# Crystals that contain oxygen: net spin moments per atom

For 9 crystals that contain oxygen, the net spin moments per atom were calculated with rev-vdW-DF2, using VASP 6.6.1, and are given below. All crystals were taken in structures that had already been relaxed with PBEsol. No calculation was needed for the mean atomic mass, which followed from the formula.

```
crystal,structure,mean atomic mass (u),net moment per atom (μB)
TiAl3O6,R3,22.48,0.10
TiAlO3,R3c,24.57,0.20
VPb2BiO6,P4/mmm,77.03,0.10
LiMg6MnO8,P4/mmm,20.98,0.25
Ba2CoB6O12,R-3,28.12,0.14
CuCrO2,C2/m,36.88,0.00
La3Al2FeO9,Cmmm,44.70,0.08
CrAuO2,C2/m,70.24,0.00
LiFePO4,Pnma,22.54,0.57
```

Similar mean atomic masses did not mean similar net spin moments per atom. TiAl3O6 and LiFePO4 had mean atomic masses of 22.48 u and 22.54 u but net spin moments per atom of 0.10 μB and 0.57 μB. Crystals with a higher mean atomic mass mostly had a smaller net spin moment per atom. The tendency did not hold for VPb2BiO6 and CuCrO2. VPb2BiO6 had a mean atomic mass of 77.03 u and a net spin moment per atom of 0.10 μB, while CuCrO2 had 36.88 u and 0.00 μB, so the higher mean atomic mass came with the larger net spin moment per atom. In the comparison of TiAlO3 with TiAl3O6, the tendency was broken as well. The mean atomic mass of TiAlO3 was higher than that of TiAl3O6 (24.57 u against 22.48 u), but its net spin moment per atom was larger (0.20 μB against 0.10 μB).

Some of these crystals exist only on paper, and calculations of this kind could not show whether all of them can be made.